For 9 point defects in crystals that contain rubidium, the table gives the gap between filled and empty levels and maximum atomic spin moment. These are calculated values, obtained with PBEsol in SIESTA. Be aware that the structures were not relaxed with the same method. The relaxation was done earlier with r2SCAN.

```
crystal,crystal structure,defect,gap between filled and empty levels (eV),max. spin moment of an atom (μB)
RbAsF6,R-3,"F vacancy, cell of 23 atoms",0.77,0.4
Rb2TiCu2S4,P4_2/mcm,6.25% P,0.21,0.4
RbCdF3,cubic perovskite,"Ag-doped, cell of 35 atoms",0.00,0.5
Rb3As5O9,P31m,"Si-doped, cell of 34 atoms",1.57,0.6
Rb2TeSe4,C2/m,16.7% Nb,0.30,1.1
Rb4MoS4,P-43m,"F interstitial, cell of 37 atoms",0.00,1.1
CsRbNi2Cl6,P-6m2,"Cl vacancy (site 2 of 2), cell of 29 atoms",0.23,1.4
Rb3Cr2Cl9,P6_3/mmc,"Re-doped, cell of 28 atoms",0.28,2.8
Rb4Ni3Pd3S8,C2,"Cr-doped, cell of 36 atoms",0.20,3.4
```

In this table the maximum atomic spin moment and the gap between filled and empty levels show no clear relation to each other.